### Comparing density of states near the Fermi level and mean nearest-neighbour distance among crystals that contain molybdenum

Here we look at 6 crystals that contain molybdenum. Their density of states near the Fermi level and mean nearest-neighbour distance, as listed below, are results of calculations with PBE+SOC, performed in VASP. Only the mean atomic mass is not a calculated quantity here, as it follows from the formula.

| crystal | DOS within 0.2 eV of the Fermi level (states/eV per atom) | mean nearest-neighbour distance (Å) | mean atomic mass (u) |
|---|---|---|---|
| MoC (WC type) | 0.2 | 2.199 | 54 |
| WMoSiC (P3m1) | 0.4 | 2.294 | 80 |
| WMoSiGe (P3m1) | 0.4 | 2.528 | 95 |
| W2Mo (I4/mmm) | 0.5 | 2.744 | 155 |
| TaW2Mo (F-43m) | 0.4 | 2.771 | 161 |
| AgMo3 (Cu3Au type) | 0.6 | 2.823 | 99 |

Among these crystals, the density of states near the Fermi level is highest for AgMo3 and lowest for MoC, with values of 0.6 states/eV per atom and 0.2 states/eV per atom respectively. Broadly speaking, the mean nearest-neighbour distance increases with the density of states near the Fermi level in this set, so that a higher density of states near the Fermi level generally means a larger mean nearest-neighbour distance. Not every crystal fits this picture. For W2Mo the density of states near the Fermi level is 0.5 states/eV per atom, which is higher than the 0.4 states/eV per atom of TaW2Mo, but for TaW2Mo the mean nearest-neighbour distance is 2.771 Å, and that of W2Mo, 2.744 Å, is smaller.